For 13 crystals that contain titanium, the maximum instantaneous d-shell moment and band gap were computed at the PBEsol+DMFT level with w2dynamics. The table gives the results. Structures used here come from earlier relaxations with HSE06. The DMFT results are for the paramagnetic state at 600 K.

| crystal | structure | max. instantaneous moment of a d shell (μB) | band gap (eV) |
|---|---|---|---|
| TiPtGe | half-Heusler | 1.574 | 0.9 |
| MgZrTiO5 | Cmc2_1 | 1.167 | 4.5 |
| La2TiInO6 | R-3 | 1.328 | 1.1 |
| SrSc2TiO6 | P4/mmm | 1.188 | 0.7 |
| Mg2HfTiO6 | R3 | 1.170 | 5.1 |
| TiGeP2O | Cc | 1.401 | 0.9 |
| TiGeN2O | Cc | 1.276 | 3.7 |
| TiNiGe | half-Heusler | 1.606 | 0.5 |
| TiZn2SnO6 | R3 | 1.160 | 4.0 |
| Zr3TiO8 | I-42m | 1.185 | 4.8 |
| Ti4PdPt3Ge4 | P-43m | 1.581 | 0.8 |
| MgTiO3 | R-3 | 1.169 | 4.9 |
| MgTi2O5 | Cmcm | 1.167 | 4.2 |

At the top of the maximum instantaneous d-shell moment range stands TiNiGe with 1.606 μB. At the bottom stands TiZn2SnO6 with 1.160 μB. The table shows a tendency for the maximum instantaneous d-shell moment to drop as the band gap rises. An exception appears between Mg2HfTiO6 (band gap 5.1 eV, maximum instantaneous d-shell moment 1.170 μB) and TiZn2SnO6 (band gap 4.0 eV, maximum instantaneous d-shell moment 1.160 μB). The band gap is larger for Mg2HfTiO6, but its maximum instantaneous d-shell moment is larger. Among the 10 crystals that contain oxygen, the maximum instantaneous d-shell moment averages 1.221 μB. Outside this group the average is 1.587 μB.